# Crystals of space group R3m: computed density and volume per atom

For 15 crystals of space group R3m, density and volume per atom were calculated with PET-MAD-S 1.6 in UPET 0.3.1. The table sums up what came out. The mean atomic mass in the table is not a calculated result. It follows directly from the formula.

| crystal | density (g/cm³) | volume per atom (Å³) | mean atomic mass (u) |
|---|---|---|---|
| CuGePS | 4.39 | 18.828 | 50 |
| GaIn4Bi5 | 7.04 | 37.116 | 157 |
| GeSn3Se4 | 5.44 | 28.391 | 93 |
| GaIn4As2P3 | 4.99 | 25.689 | 77 |
| Al5Sb2As2P | 3.72 | 24.949 | 56 |
| GaBAs2 | 5.31 | 18.007 | 58 |
| Si4Ge5C | 4.14 | 19.544 | 49 |
| Ta2NbWC4 | 13.01 | 10.958 | 86 |
| BiSbTe3 | 7.33 | 32.351 | 143 |
| HfNb2VC4 | 8.77 | 10.966 | 58 |
| GaBP2 | 3.76 | 15.723 | 36 |
| GeSnTe2 | 6.09 | 30.448 | 112 |
| SrHfBiSb | 7.99 | 31.007 | 149 |
| GaBSb2 | 5.82 | 23.134 | 81 |
| SrHfPt2Bi2 | 11.36 | 26.164 | 179 |

Sorting by mean atomic mass mostly sorts by volume per atom as well: crystals with a higher mean atomic mass generally show a larger volume per atom. Compare Ta2NbWC4 with Al5Sb2As2P: Ta2NbWC4 has the higher mean atomic mass, 86 u against 56 u, and still its volume per atom is smaller, 10.958 Å³ against 24.949 Å³. HfNb2VC4 and Si4Ge5C do not follow the trend either. The mean atomic mass of HfNb2VC4 is higher (58 u versus 49 u), while its volume per atom is smaller (10.966 Å³ versus 19.544 Å³ for Si4Ge5C). The volume per atom is largest for GaIn4Bi5, at 37.116 Å³, and smallest for Ta2NbWC4, at 10.958 Å³.